Using MACE and the MACE-MPA-0 method, we computed the Poisson's ratio, density, shear modulus and transverse speed of sound for 8 crystals that contain copper, and the table gathers them in one place.

<table>
<tr><th>crystal</th><th>Poisson's ratio</th><th>density (g/cm³)</th><th>shear modulus (GPa)</th><th>transverse speed of sound (km/s)</th></tr>
<tr><td>Cu3PTe4 (I-42m)</td><td>0.3494</td><td>5.8</td><td>16.14</td><td>1.670</td></tr>
<tr><td>CuAgO4 (Imma)</td><td>0.4024</td><td>4.6</td><td>7.19</td><td>1.255</td></tr>
<tr><td>CoNiCu (C2)</td><td>0.2989</td><td>8.9</td><td>82.13</td><td>3.037</td></tr>
<tr><td>Ti2InCu (I4/mmm)</td><td>0.3229</td><td>6.7</td><td>41.89</td><td>2.500</td></tr>
<tr><td>Li4CoCuO4 (P2/m)</td><td>0.2603</td><td>3.7</td><td>46.99</td><td>3.587</td></tr>
<tr><td>AlNiCu2 (R3m)</td><td>0.3277</td><td>7.2</td><td>52.05</td><td>2.695</td></tr>
<tr><td>Al5Ni2CuPtIr (Cm)</td><td>0.3015</td><td>8.1</td><td>64.25</td><td>2.816</td></tr>
<tr><td>Co2CuPt (Cm)</td><td>0.3133</td><td>12.4</td><td>81.68</td><td>2.566</td></tr>
</table>

The highest density belongs to Co2CuPt (12.4 g/cm³), while Li4CoCuO4 has the lowest (3.7 g/cm³). As a rule of thumb, the density follows the shear modulus here. A crystal whose shear modulus is higher mostly has a density that is higher. Compare Li4CoCuO4 and Cu3PTe4: the shear modulus is higher for Li4CoCuO4 (46.99 GPa, against 16.14 GPa), while the density is lower (3.7 g/cm³, against 5.8 g/cm³). CoNiCu and Co2CuPt are a near match in shear modulus (82.13 GPa and 81.68 GPa) but not in density, which is 8.9 g/cm³ for CoNiCu and 12.4 g/cm³ for Co2CuPt.